Calculated with LDA in GPAW: band gap and mean nearest-neighbour distance of 9 films that contain tellurium.

| crystal | crystal structure | film | band gap (eV) | mean nearest-neighbour distance (Å) |
|---|---|---|---|---|
| Cs2TeCl6(111) | Fm-3m | 17.4 Å | 2.4 | 2.7447 |
| Cd2TeSe(11-20) | P3m1 | 8.8 Å | 1.5 | 2.6013 |
| ZnTe(110) | zinc blende | 6.4 Å | 1.3 | 2.5472 |
| ZnHg4Te5(100) | Imm2 | 6.7 Å | 0.9 | 2.6715 |
| BaCuTeF(100) | P4/nmm | 6.5 Å | 0.8 | 2.5173 |
| ScIn3Te4(100) | I-42m | 12.4 Å | 0.4 | 2.9189 |
| GeTe(100) | – | 12 Å, Ge at the surface | 0.4 | 2.7352 |
| Pt2TeSeS2(010) | Cm | 5.6 Å | 0.0 | 2.3770 |
| Rb2PdTe2(100) | Immm | 4.0 Å | 0.0 | 2.8071 |

In this table, band gap and mean nearest-neighbour distance show no clear relation. Of all entries, ScIn3Te4(100) shows the largest mean nearest-neighbour distance (2.9189 Å) and Pt2TeSeS2(010) the smallest (2.3770 Å).